## Transverse speed of sound, density and elastic constant C12 of crystals that contain tantalum

For 9 crystals that contain tantalum, the transverse speed of sound, density and elastic constant C12 were computed at the PBEsol level with VASP. The table gives the results.

\begin{tabular}{lrrr}
\hline
crystal & transverse speed of sound (km/s) & density (g/cm³) & C12 (GPa) \\
\hline
BaTaNO2 (P4/mmm) & 3.87 & 8.81 & 106.4 \\
TaW3 (P4\_2/mmc) & 2.47 & 18.55 & 159.6 \\
HfTaN (P4/nmm) & 2.41 & 14.59 & 179.1 \\
Ti2TaW3 (P3m1) & 2.36 & 14.34 & 186.1 \\
Ti2TaAl5 (P4/mmm) & 3.91 & 5.42 & 112.8 \\
TaAu3S4 (P-43m) & 1.68 & 7.42 & 19.3 \\
TaAlCoRu (P4mm) & 2.92 & 11.21 & 188.5 \\
TaNbMo2 (Heusler) & 2.78 & 11.86 & 157.9 \\
TaNbV2O10 (P4) & 3.23 & 4.82 & -10.7 \\
\hline
\end{tabular}

The table shows a tendency for the density to rise along with the elastic constant C12. An exception appears between TaAlCoRu (elastic constant C12 188.5 GPa, density 11.21 g/cm³) and TaW3 (elastic constant C12 159.6 GPa, density 18.55 g/cm³). The elastic constant C12 is higher for TaAlCoRu, but its density is lower. The density is highest for TaW3 at 18.55 g/cm³ and lowest for TaNbV2O10 at 4.82 g/cm³.